# Crystals of space group Pmn2_1 that contain ruthenium compared by density, lattice parameter c and mean nearest-neighbour distance

This table covers 15 crystals of space group Pmn2_1 that contain ruthenium and gives density, lattice parameter c and mean nearest-neighbour distance for each. The values come from PET-OMat-S calculations run in UPET.

```
crystal     density (g/cm³)  c (Å)  mean nearest-neighbour distance (Å)
Mn2PtRuP2              9.53  7.094                                 2.33
Ru2SiGe                8.78  6.436                                 2.47
SrHfRu2Ge2             8.71  7.181                                 2.63
NiRuSi2                6.91  6.230                                 2.36
IrRuSiGe              11.21  6.531                                 2.48
RuWP2                 10.15  6.256                                 2.42
PtRu                  16.70  4.776                                 2.66
PdRuSi2                7.71  6.452                                 2.43
ScNbRu2Si2             7.07  7.260                                 2.54
RuGeS                  7.04  6.105                                 2.35
Y2Ru2SiGe              7.21  7.192                                 2.63
RuAsP                  7.20  5.277                                 2.35
AuRuGe2               10.88  6.396                                 2.51
ZrRuSi2                6.73  5.139                                 2.55
NiRu5                 11.68  4.652                                 2.62
```

Density and lattice parameter c show no clear relation in this table.